### Computed Fermi velocity, density of states near the Fermi level and maximum atomic spin moment of selected crystals that contain cobalt

We calculated the Fermi velocity, density of states near the Fermi level and maximum atomic spin moment of 6 crystals that contain cobalt with revPBE, using FLEUR. The results are summarized in the table. Structural relaxation was done beforehand, with PBE.

| crystal | mean Fermi velocity (×10⁵ m/s) | DOS within 0.2 eV of the Fermi level (states/eV per atom) | max. spin moment of an atom (μB) |
|---|---|---|---|
| MnCo2Ni (I4/mmm) | 2.074 | 1.394 | 3.0 |
| MnCoNi2 (F-43m) | 1.543 | 1.393 | 3.2 |
| CoNi2Ru (F-43m) | 1.858 | 1.372 | 1.9 |
| MnCo (CsCl type) | 3.272 | 0.856 | 2.8 |
| CoAg (P-3m1) | 4.803 | 0.594 | 1.8 |
| CoCu (P-3m1) | 4.934 | 0.528 | 1.7 |

Crystals with a higher density of states near the Fermi level tend to have a larger maximum atomic spin moment as well. For MnCo2Ni and MnCoNi2, the relation is reversed. The density of states near the Fermi level of MnCo2Ni is higher (1.394 states/eV per atom against 1.393 states/eV per atom), but its maximum atomic spin moment is smaller (3.0 μB against 3.2 μB). Of the crystals listed, 3 contain manganese. Their mean maximum atomic spin moment is 3.0 μB, compared with 1.8 μB for the others.